Calculated effective hole mass, effective electron mass and band gap for 14 crystals of 5 elements are tabulated here. Method: PBEsol, program: SIESTA. Structures were relaxed beforehand with r2SCAN. The atomic mass column is taken from the formula and was not calculated.

```
crystal,hole mass (mₑ),electron mass (mₑ),band gap (eV),mean atomic mass (u)
Cs2AgBiI2Br4 (I4/mmm),0.34,0.25,1.0,116
Mg2GaAgSe2S2 (Pmn2_1),0.92,0.17,1.9,56
Ba4Y2ScInSe10 (Cm),0.46,0.45,1.5,93
YScTaNbO8 (P2),2.03,2.12,3.6,45
ScAlGaIn3N6 (Cm),0.49,0.18,1.1,48
YNbSiGeO8 (I-4m2),2.80,2.42,2.7,34
Cd2Ag4GeSnS8 (Pm),0.33,0.11,0.5,69
Mg4Ga2Ag2Se7S (Pm),0.52,0.15,1.6,65
Zn3Cd3Te4SeS (Pm),0.15,0.07,0.3,96
MgZnGa2In2O8 (Pm),1.89,0.22,1.6,42
Cs2AgBiI5Br (I4mm),0.36,0.21,0.8,130
NbAlSiGeO8 (I-4m2),2.14,1.71,3.2,29
Cs2AgBiI4Br2 (I4/mmm),0.36,0.23,0.9,125
NaLiHf4Bi2O12 (Pm),0.96,0.86,3.4,68
```

As a rule, though not without exceptions, a crystal with a larger band gap also has a larger effective hole mass. Not every pair follows this. For YScTaNbO8 the band gap is 3.6 eV, for YNbSiGeO8 it is 2.7 eV, yet the effective hole mass of YScTaNbO8, at 2.03 mₑ, is smaller than the 2.80 mₑ of YNbSiGeO8. The band gap spans 0.3 eV (Zn3Cd3Te4SeS) to 3.6 eV (YScTaNbO8).